## Computed degree of spin polarisation near the Fermi level, lattice parameter c and net spin moment per atom for crystals of space group R3 that contain oxygen

This section records the degree of spin polarisation near the Fermi level, lattice parameter c and net spin moment per atom calculated for 13 crystals of space group R3 that contain oxygen. All values came from PBEsol calculations carried out in the unnamed code.

```
crystal	degree of spin polarisation (%)	c (Å)	net moment per atom (μB)
FeRuBi2O6	28	13.301	0.39
FeRuSb2O6	30	13.614	0.38
TiIn3O6	39	14.280	0.04
Fe3TeO6	46	13.785	0.41
Co3TeO6	89	13.826	0.90
TiFe2BiO6	99	14.182	0.90
ScAl2RuO6	99	13.374	0.10
GaFe2BiO6	100	13.791	0.60
AlFe2BiO6	100	13.989	0.60
TiCr3O6	100	13.822	0.20
Mn2FeAuO6	100	14.394	0.10
ScTiAl2O6	100	13.261	0.10
TiAl3O6	100	13.222	0.10
```

Across these crystals, the net spin moment per atom varied without any evident pattern with respect to the lattice parameter c. The crystals Co3TeO6 and TiCr3O6 had nearly the same lattice parameter c (13.826 Å and 13.822 Å) but clearly different values of net spin moment per atom (0.90 μB and 0.20 μB).